This log entry collects the maximum gap near the Fermi level and substitution energy of 17 point defects in crystals that contain chlorine, calculated at the PBEsol level in GPAW.

```
crystal      crystal structure                             defect  max. gap near the Fermi level (eV)  substitution energy (eV)
LiCl                 rock salt          S-doped, cell of 54 atoms                               5.266                       3.5
KClO3                      R3m         Rb-doped, cell of 35 atoms                               4.983                       0.0
CsCl                 CsCl type          I-doped, cell of 32 atoms                               4.827                       0.9
K2NaCl3                  P-3m1         Ba-doped, cell of 24 atoms                               4.723                       1.0
AlGaCl6                      –  Zn-doped, sheet, cell of 32 atoms                               3.724                       2.1
Cs4ZnCl6                 Im-3m          S-doped, cell of 33 atoms                               3.050                       3.2
K2SnCl6                 P2_1/c         Na-doped, cell of 36 atoms                               2.900                       0.7
CsRbSCl6                 F-43m         Se-doped, cell of 36 atoms                               2.201                      −1.0
Cs3Sb2Cl9                 P321         Pb-doped, cell of 28 atoms                               2.128                       0.3
RbKTiCl6                 F-43m         Sn-doped, cell of 36 atoms                               2.119                       2.9
ZrNCl                        –  Br-doped, sheet, cell of 24 atoms                               1.862                       0.4
Ca2AsCl                   P3m1          S-doped, cell of 36 atoms                               1.644                       1.5
K2PdCl4                 P4/mmm         Bi-doped, cell of 28 atoms                               1.547                      −0.3
Cs2PdCl4                P4/mmm         In-doped, cell of 28 atoms                               1.400                      −0.3
K3BaSe2Cl               P4/mmm          S-doped, cell of 28 atoms                               1.319                       2.2
Ba2PCl                    R-3m          S-doped, cell of 28 atoms                               0.990                       1.4
CsRbAgSbCl6              F-43m         As-doped, cell of 40 atoms                               0.897                       0.7
```

At the top of the range sits S-doped LiCl, with a substitution energy of 3.5 eV. Se-doped CsRbSCl6 is at the bottom with −1.0 eV. For this set, substitution energy shows no obvious dependence on maximum gap near the Fermi level. The maximum gap near the Fermi level of Pb-doped Cs3Sb2Cl9 is 2.128 eV, close to the 2.119 eV of Sn-doped RbKTiCl6, yet the substitution energy is 0.3 eV for one and 2.9 eV for the other.

The defects are neutral, and their energies are for atoms exchanged with the pure elements.